Calculated change in volume per atom and distance to the site's neighbours of point defects in crystals that contain cobalt

The table below lists the change in volume per atom and distance to the site's neighbours of 8 point defects in crystals that contain cobalt. All values were calculated with EAM in LAMMPS 22 Jul 2025.

```
crystal     crystal structure                                             defect  change in volume (%)  mean distance to neighbours (Å)
Co2Pd                  I4/mmm                                           11.1% Cu                 −0.92                            2.621
Co3W                 P6_3/mmc                         Mo-doped, cell of 24 atoms                  2.42                            2.599
CoCu5                   P-3m1                                              5% Pd                  1.26                            2.573
Fe2Co3Ni3               P-4m2                                           8.33% Pd                  1.33                            2.561
FeCo3Ni3Pt               P4mm  8.33% Cu, −1.5% biaxial strain in the (001) plane                  0.11                            2.510
Fe5Co2                   Fmmm  12.5% Pt, +1.2% biaxial strain in the (001) plane                 −0.01                            2.488
FeCo                CsCl type                                             25% Pd                  3.95                            2.486
Fe3Co2Ni               P4/mmm    16.7% Cu, −3% biaxial strain in the (001) plane                  0.66                            2.471
```

Knowing the change in volume per atom of a crystal in this table tells you little about its distance to the site's neighbours. Of all the crystals listed, FeCo with 25% Pd has the largest change in volume per atom, at 3.95 %. The smallest value belongs to Co2Pd with 11.1% Cu, at −0.92 %.